### Maximum atomic spin moment and density of states near the Fermi level of point defects in crystals that contain cobalt

Here are 13 point defects in crystals that contain cobalt with their maximum atomic spin moment and density of states near the Fermi level, all calculated with PBE in GPAW. The geometries are those relaxed with PBEsol, a separate step with another method.

| crystal | crystal structure | defect | max. spin moment of an atom (μB) | DOS within 0.4 eV of the Fermi level (states/eV per atom) |
|---|---|---|---|---|
| Fe2CoNiB4 | Pm | 25% Cu | 0.0 | 0.45 |
| TiCo2 | cubic Laves | Mo-doped, cell of 24 atoms | 0.2 | 1.44 |
| CoB | Pnma | 25% Fe | 0.9 | 0.55 |
| TaCo2 | P6_3/mmc | 12.5% Fe | 1.0 | 1.32 |
| Co2AuSn | P-6m2 | 25% Pd | 1.2 | 1.09 |
| CoCu | R-3m | Cu vacancy, cell of 31 atoms | 1.6 | 0.98 |
| CoCu3 | Cmcm | 16.7% Au | 1.6 | 0.71 |
| Co | fcc | Ru-doped, cell of 27 atoms | 1.7 | 1.26 |
| Co2Ir | CdI2 type | Co-on-Ir antisite, cell of 27 atoms | 1.7 | 1.30 |
| Co3Cu3Pt2 | P-4m2 | 25% Ag | 1.7 | 0.99 |
| CoCuPt | P3m1 | 25% Ru | 1.8 | 1.00 |
| Co7Ag3Rh2 | P3m1 | 14.3% Al | 1.9 | 0.94 |
| Fe2Co3Ag3 | P4mm | 25% Ni | 2.8 | 0.83 |

I see no clear relation between the density of states near the Fermi level and the maximum atomic spin moment in this table. Fe2CoNiB4 with 25% Cu has the lowest density of states near the Fermi level, 0.45 states/eV per atom, and Mo-doped TiCo2 the highest, 1.44 states/eV per atom.